12 crystals that contain nitrogen, each with its band gap, effective hole mass and mean nearest-neighbour distance. The numbers come from my SCAN calculations in GPAW 26.7.0.

| crystal | band gap (eV) | hole mass (mₑ) | mean nearest-neighbour distance (Å) |
|---|---|---|---|
| GaInN2 (P3m1) | 0.6 | 0.2 | 2.008 |
| GaBN2 (P3m1) | 3.6 | 0.7 | 1.655 |
| CaTaNO2 (P4/mmm) | 0.8 | 0.3 | 2.152 |
| NaSbN2 (R-3m) | 2.1 | 1.8 | 2.240 |
| NaTaN2 (R-3m) | 1.6 | 0.4 | 2.199 |
| GaAlN2 (P3m1) | 3.3 | 0.7 | 1.908 |
| RbN3 (P4/mmm) | 4.3 | 2.1 | 1.649 |
| ScBN2 (P3m1) | 2.5 | 1.2 | 1.686 |
| GaAl3N4 (P-43m) | 4.0 | 0.6 | 1.902 |
| NaNbN2 (R-3m) | 1.4 | 0.4 | 2.200 |
| TaPbNO2 (P4/mmm) | 0.7 | 0.3 | 2.180 |
| BaTaNO2 (P4/mmm) | 0.6 | 0.3 | 2.220 |

- NaSbN2 has the largest mean nearest-neighbour distance in the table, 2.240 Å. RbN3 has the smallest, 1.649 Å.
- Crystals with a larger mean nearest-neighbour distance mostly have a smaller band gap.
- Compare NaSbN2 and GaInN2. The mean nearest-neighbour distance of NaSbN2 is larger (2.240 Å against 2.008 Å), but its band gap, 2.1 eV, is larger than that of GaInN2, 0.6 eV.
- For NaSbN2 and BaTaNO2 the mean nearest-neighbour distance is almost equal (2.240 Å, 2.220 Å). Their band gaps differ clearly, 2.1 eV and 0.6 eV.

Some of these crystals exist only on paper. Whether all of them can be made is not something these calculations show.